**Results for crystals that contain scandium: Young's modulus, bulk modulus and density**

The table below lists the Young's modulus, bulk modulus and density of 12 crystals that contain scandium, as calculated with PET-OMat-S in UPET.

| crystal | structure | Young's modulus (GPa) | bulk modulus (GPa) | density (g/cm³) |
|---|---|---|---|---|
| Y2ScInN4 | P2/m | 250.7 | 165 | 6.048 |
| ScZr5GaTe2 | Amm2 | 125.4 | 101 | 6.952 |
| Y3ScRh4 | Im-3m | 124.1 | 112 | 7.740 |
| ScAlN2 | R-3m | 346.9 | 216 | 4.154 |
| Sc4InN5 | R-3m | 305.3 | 186 | 5.121 |
| La2Sc2InN5 | C2/m | 178.7 | 130 | 6.254 |
| LaScAl2N4 | R-3m | 205.7 | 173 | 5.344 |
| Sc5InN6 | C2/m | 316.8 | 187 | 4.980 |
| Sc3GaN4 | P-43m | 135.9 | 144 | 3.882 |
| LuScBiP | P2/m | 62.6 | 72 | 7.973 |
| ScAl2Ga3N6 | P31m | 234.6 | 169 | 4.606 |
| YScInN3 | Imm2 | 236.2 | 161 | 6.126 |

The density ranges from 3.882 g/cm³ for Sc3GaN4 to 7.973 g/cm³ for LuScBiP. The density tends to decrease as the bulk modulus increases. Crystals whose bulk modulus is higher mostly show a lower density. One exception is Sc4InN5, compared with Sc3GaN4. Although the bulk modulus of Sc4InN5 is higher (186 GPa against 144 GPa), its density (5.121 g/cm³) is higher than that of Sc3GaN4 (3.882 g/cm³).